### Calculated Debye temperature, longitudinal speed of sound and formation energy of crystals that contain tin

This brief covers 13 crystals that contain tin. Their Debye temperature, longitudinal speed of sound and formation energy, as listed in the table, were calculated with PBE in VASP.

| crystal | elastic Debye temperature (K) | longitudinal speed of sound (km/s) | formation energy (eV/atom) |
|---|---|---|---|
| SnC7 (P-43m) | 1004.5 | 10.080 | 1.31 |
| HfSiGeSnO8 (P2) | 563.0 | 6.973 | -2.23 |
| Hf2SiSnO8 (Pmmm) | 528.9 | 6.712 | -2.68 |
| CaSnO3 (R-3) | 461.7 | 6.261 | -2.27 |
| Si4GeSn (P3m1) | 425.8 | 6.133 | 0.11 |
| Zr2HfSnO8 (P-42m) | 367.3 | 6.055 | -2.97 |
| BeCdSn2P4 (I-4) | 342.4 | 5.141 | -0.15 |
| Si4GeSn3 (P-43m) | 338.9 | 5.125 | 0.14 |
| SiSn (wurtzite) | 317.4 | 4.910 | 0.16 |
| Mg3SnSe4 (Pm-3m) | 315.8 | 4.702 | -0.96 |
| ZnSnAsP (Cc) | 302.6 | 4.649 | -0.19 |
| SiSn (Imm2) | 281.5 | 4.624 | 0.16 |
| SnSiO4 (P2) | 287.8 | 3.634 | -2.06 |

In terms of longitudinal speed of sound, SnC7 (10.080 km/s) and SnSiO4 (3.634 km/s) mark the two ends of the range. Debye temperature and longitudinal speed of sound broadly go together in this set, with a higher Debye temperature usually matched by a higher longitudinal speed of sound. The tendency does not hold for SnSiO4 compared with SiSn (Imm2). Although the Debye temperature of SnSiO4 is higher, 287.8 K as opposed to 281.5 K, its longitudinal speed of sound of 3.634 km/s is lower than the 4.624 km/s of SiSn (Imm2).